This table gathers elastic constant C33 and elastic constant C44 for 9 crystals of four elements. All of them came from MACE-MPA-0 calculations run in MACE 0.3.16.

```
crystal             C33 (GPa)  C44 (GPa)
Be2Cd4Se3S3 (P3m1)      121.4      16.46
AlInCoRu (P4mm)         201.5      88.31
AlIn2Sb2P (P3m1)         84.2      17.81
NiRuSiGe (P4mm)         193.8      23.35
LiTiCo6C2 (P4/mmm)      335.2      49.18
Hf2SiGeO8 (I-4)         312.1      76.57
MgAg2SiO4 (I-4)         107.3       9.86
Co6NiPtSi8 (R3)         372.1      90.74
LaY3B4O12 (R32)         145.7      19.00
```

At one end of the range was Co6NiPtSi8, with an elastic constant C44 of 90.74 GPa. At the other was MgAg2SiO4, with 9.86 GPa. Where the elastic constant C33 was higher, the elastic constant C44 was usually higher too. Not every pair followed this tendency. LiTiCo6C2 had the higher elastic constant C33 (335.2 GPa against 201.5 GPa for AlInCoRu), yet its elastic constant C44 was lower: 49.18 GPa against 88.31 GPa. The 3 crystals that contain cobalt had a mean elastic constant C44 of 76.08 GPa, the rest one of 27.17 GPa.